### A table of minimum direct gaps for crystals that contain silicon

We calculated the minimum direct gaps for 9 crystals that contain silicon, using LDA in SIESTA, and collected the results in the table that follows. The starting point is a set of structures relaxed with PBEsol, a different method from the one behind these results. Keep in mind that the mean atomic mass is fixed by the formula and isn't calculated.

```
crystal	mean atomic mass (u)	minimum direct gap (eV)
TiSi3O8 (Cmmm)	21.68	1.60
Si9Sn (I-4m2)	37.15	0.20
SiGeO4 (P-42_1m)	27.45	2.76
Mg2SiO4 (Pbam)	20.10	4.58
Si2SnO6 (C222)	30.10	3.15
Ca2SiO4 (Pnma)	24.61	4.25
CdCu2SiTe4 (I-42m)	97.25	0.44
SiGeSn2O8 (I-4)	38.84	1.41
Si9Ge5 (Imm2)	43.99	0.24
```

Looking across the table, a higher mean atomic mass tends to come with a smaller minimum direct gap. The tendency does not hold for every pair. Si2SnO6 has the higher mean atomic mass (30.10 u against 21.68 u for TiSi3O8), yet its minimum direct gap of 3.15 eV is larger than that of TiSi3O8, at 1.60 eV. Another exception shows up when you put CdCu2SiTe4 next to Si9Sn. The mean atomic mass of CdCu2SiTe4 is higher, 97.25 u to 37.15 u, while its minimum direct gap is larger, 0.44 eV to 0.20 eV. Averaged over the 6 crystals that contain oxygen, the minimum direct gap is 2.96 eV. For the remaining ones it is 0.29 eV.